### Band gaps for a set of crystals of space group Fm-3m that contain chlorine

For 9 crystals of space group Fm-3m that contain chlorine I computed the band gaps with WC in FLEUR, and the results are collected in the table below. These calculations start from structures that had already been relaxed with PBEsol. Unlike the other columns, the mean atomic mass is simply worked out from the formula.

| crystal | band gap (eV) | mean atomic mass (u) |
|---|---|---|
| Cs2SnCl6 | 2.608 | 66.36 |
| Rb2PtCl6 | 1.819 | 64.30 |
| Cs2PtCl6 | 1.982 | 74.84 |
| Rb2ScTlCl6 | 3.177 | 63.30 |
| Rb2PdCl6 | 1.218 | 54.45 |
| Tl2SnCl6 | 2.272 | 82.24 |
| Cs2AlInCl6 | 2.658 | 62.03 |
| Cs2PdCl6 | 1.424 | 64.99 |
| Rb2SnCl6 | 2.451 | 55.82 |

Looking at the band gap, the extremes are Rb2ScTlCl6 at 3.177 eV and Rb2PdCl6 at 1.218 eV. In this table the band gap and the mean atomic mass show no clear relation to each other.